Bulk modulus, density and shear modulus, crystals of three elements

The bulk modulus, density and shear modulus of 11 crystals of three elements were calculated with PET-OMat-S, using UPET, and are given in the table.

```
crystal                   bulk modulus (GPa)  density (g/cm³)  shear modulus (GPa)
TaV2C3 (P-62c)                           294            8.782                  149
ZrTaC2 (R-3m)                            263           10.212                  185
TiGaRu2 (P4/mmm)                         202            9.362                   89
TiVO3 (cubic perovskite)                 186            4.250                   56
Ti3NbCo8 (P-4m2)                         184            7.943                   99
TaAl2Ni (I-4m2)                          145            8.270                   49
InNi2Cu (P-6m2)                          116            7.915                   41
Si2Ge5C (P-42m)                           81            4.562                   54
Al3InP4 (P-43m)                           75            3.001                   42
GaIn5P6 (P3m1)                            60            4.498                   33
Ba3Te2Se (P3m1)                           30            4.898                   16
```

A higher bulk modulus generally goes with a higher density here, though not in every case. One exception: the bulk modulus of TiVO3 is higher than that of InNi2Cu, 186 GPa against 116 GPa, yet its density, 4.250 g/cm³, is lower than 7.915 g/cm³. Crystals that contain tantalum (3 of them) average 9.088 g/cm³ in density. The others average 5.804 g/cm³.